**Results for crystals of space group C2/m: net spin moments per atom**

For 10 crystals of space group C2/m we calculated net spin moments per atom with PBEsol, using VASP, and collected the results in the table. Structural relaxation was done beforehand, with PBE. The column for mean atomic mass is taken from the formula, not from the calculations.

```
crystal       net moment per atom (μB)  mean atomic mass (u)
TiNbMo2O8                         0.13                    38
Hf2TiNbO8                         0.08                    52
CrGa8W                            0.17                    79
Mn5Al2Ga3                         1.22                    54
TiNbV2O8                          0.25                    31
LaMn2Ir2As12                      0.06                    90
FeNi6Os                           0.56                    75
La4NiPdO8                         0.08                    61
CrGa4                             0.00                    66
CoCu2Ag                           0.39                    73
```

In this table, the mean atomic mass and the net spin moment per atom are not related in any clear way. For the net spin moment per atom, the two ends of the table are CrGa4 at 0.00 μB and Mn5Al2Ga3 at 1.22 μB.